Results for sheets that contain molybdenum: work function, mean nearest-neighbour distance and layer spacing

The table below lists the work function, mean nearest-neighbour distance and layer spacing of 14 sheets that contain molybdenum, all of which were calculated with PBE+D3(BJ) in GPAW 26.7.0.

\begin{tabular}{lrrrr}
\hline
crystal & form & work function (eV) & mean nearest-neighbour distance (Å) & layer spacing (Å) \\
\hline
WMo3Te7Se & 2 layers & 4.38 & 2.7027 & 13.2623 \\
MoTe2 & 2 layers & 4.45 & 2.7248 & 6.6139 \\
MoTeSe & 3 layers & 4.57 & 2.5946 & 6.5506 \\
CrMoGe2Te6 & 2 layers & 4.83 & 2.6008 & 6.5133 \\
ReMoSe4 & 2 layers & 4.17 & 2.5119 & 6.4084 \\
NbMoSe4 & 2 layers & 5.52 & 2.5482 & 6.3014 \\
TaMoSe4 & 2 layers & 5.44 & 2.5545 & 6.2398 \\
MoSnSe3S & 2 layers & 5.34 & 2.5250 & 6.0116 \\
ZrMoS4 & 2 layers & 6.17 & 2.4463 & 5.9485 \\
Nb3MoS8 & 2 layers & 6.13 & 2.4377 & 5.9126 \\
NbWMoS6 & 2 layers & 5.88 & 2.4116 & 5.9001 \\
NbMoS4 & 2 layers & 6.04 & 2.4179 & 5.8801 \\
TiMoS4 & 2 layers & 6.16 & 2.4008 & 5.8461 \\
MoSnS4 & 2 layers & 5.91 & 2.4437 & 5.7146 \\
\hline
\end{tabular}

The table suggests that a larger layer spacing goes, more often than not, with a smaller work function. The comparison between ZrMoS4 and MoSnS4 runs the other way. Although the layer spacing of ZrMoS4 is larger, at 5.9485 Å against 5.7146 Å, its work function is larger, at 6.17 eV against 5.91 eV.